# Table of ionisation energy, band gap and electron affinity for films with (110) faces

Listed here are 11 films with (110) faces, each with its ionisation energy, band gap and electron affinity as calculated in GPAW 26.7.0 at the PBE level.

\begin{tabular}{lrrrrr}
\hline
crystal & crystal structure & film & ionisation energy (eV) & band gap (eV) & electron affinity (eV) \\
\hline
SrS(110) & rock salt & 6.4 Å & 3.76 & 1.345 & 2.416 \\
HfPtSi(110) & half-Heusler & 8.6 Å & 4.11 & 0.146 & 3.963 \\
Li3As(110) & Fm-3m & 6.5 Å & 4.14 & 0.712 & 3.432 \\
SiGe(110) & zinc blende & 5.9 Å, H-capped & 4.75 & 1.547 & 3.204 \\
Si2GeC(110) & Pmc2\_1 & 15.1 Å & 4.89 & 0.648 & 4.242 \\
NaLiSiH6(110) & F-43m & 5.0 Å & 4.94 & 2.200 & 2.745 \\
KNaCl2(110) & – & 8 Å, K at the surface & 5.59 & 4.357 & 1.234 \\
SnS2(110) & Fd-3m & 5.3 Å & 5.66 & 1.105 & 4.559 \\
AlP(110) & zinc blende & 11.7 Å & 5.73 & 1.280 & 4.446 \\
ZrSnSe4(110) & Imma & 8.2 Å & 5.87 & 0.401 & 5.465 \\
NaLiCl2(110) & – & 8 Å, Li at the surface & 6.89 & 4.545 & 2.343 \\
\hline
\end{tabular}

On the whole, the band gap runs against the electron affinity: where the electron affinity is larger, the band gap tends to be smaller. The tendency does not hold for SnS2(110) and HfPtSi(110). Although the electron affinity of SnS2(110) is larger (4.559 eV against 3.963 eV), its band gap is larger than that of HfPtSi(110) (1.105 eV against 0.146 eV). ZrSnSe4(110) shows the largest electron affinity in this set, 5.465 eV, and KNaCl2(110) the smallest, 1.234 eV.